For 11 point defects in crystals that contain zinc we calculated the maximum shift of a host atom and maximum gap near the Fermi level with r2SCAN+D4 in the unnamed code, and the table collects the results.

| crystal | crystal structure | defect | max. shift of a host atom (Å) | max. gap near the Fermi level (eV) |
|---|---|---|---|---|
| Mg3ZnO4 | Cmmm | Zn-on-Mg antisite (site 2 of 2), cell of 32 atoms | 0.02 | 4.0 |
| MgZnSiO4 | Imma | Zn vacancy, cell of 27 atoms | 0.13 | 3.5 |
| Zn4SeS3 | P-43m | Se-on-S antisite, cell of 32 atoms | 0.09 | 2.4 |
| KZn2BBr2O3 | R32 | Cu interstitial, cell of 37 atoms | 1.77 | 2.4 |
| Zn3HgS4 | P-4m2 | Zn vacancy (site 1 of 2), +1.2% biaxial strain in the (001) plane, cell of 31 atoms | 0.12 | 1.6 |
| Mg3Zn2O5 | R-3m | O vacancy (next to 6 Mg), cell of 39 atoms | 0.02 | 1.2 |
| Zn7Te4S3 | Imm2 | S vacancy (site 2 of 2), cell of 27 atoms | 0.58 | 1.2 |
| Mg2Zn5O7 | R3m | Li interstitial, cell of 43 atoms | 0.18 | 1.1 |
| MgZn3O4 | P3m1 | Zn interstitial, cell of 33 atoms | 0.81 | 0.8 |
| MgZnCdTe3 | P3m1 | Cd interstitial, cell of 25 atoms | 0.13 | 0.5 |
| Ca3Zn2Cu2P4 | P-3m1 | Ca vacancy (next to 6 Cu and 6 P), cell of 32 atoms | 0.06 | 0.4 |

In this table there is no clear connection between the maximum shift of a host atom and the maximum gap near the Fermi level.